# Computed band gap and ionisation energy for films with (110) faces

The following table gives the band gap and ionisation energy for 10 films with (110) faces. Every entry is the result of an r2SCAN+D3(BJ) calculation performed with the unnamed code.

| crystal | crystal structure | film | band gap (eV) | ionisation energy (eV) |
|---|---|---|---|---|
| Li2VO2F(110) | C2/m | 7.9 Å | 0.6 | 3.195 |
| SrCaSbI(110) | P4/mmm | 9.9 Å | 0.8 | 3.664 |
| MgHgTe2(110) | I-42d | 6.8 Å | 1.9 | 5.496 |
| BeSnP2(110) | I-42d | 5.7 Å | 0.4 | 5.499 |
| AlGa2N3(110) | – | 10 Å, Al at the surface | 2.2 | 5.691 |
| GaAlP2(110) | I-42d | 9.6 Å | 1.3 | 5.760 |
| GaN(110) | – | 10 Å, Ga at the surface | 2.0 | 5.945 |
| HfO2(110) | P2_1/c | 7.2 Å | 4.5 | 6.250 |
| Mg2V2O7(110) | C2/m | 5.0 Å | 3.2 | 7.857 |
| CdF2(110) | fluorite | 3.8 Å | 4.0 | 8.136 |

No crystal in the table exceeds CdF2(110) in ionisation energy (8.136 eV), and none falls below Li2VO2F(110) (3.195 eV). By and large, band gap and ionisation energy move in the same direction in this table. A counterexample: SrCaSbI(110) (band gap 0.8 eV, ionisation energy 3.664 eV) and BeSnP2(110) (band gap 0.4 eV, ionisation energy 5.499 eV). The band gap of SrCaSbI(110) is larger, yet its ionisation energy is lower.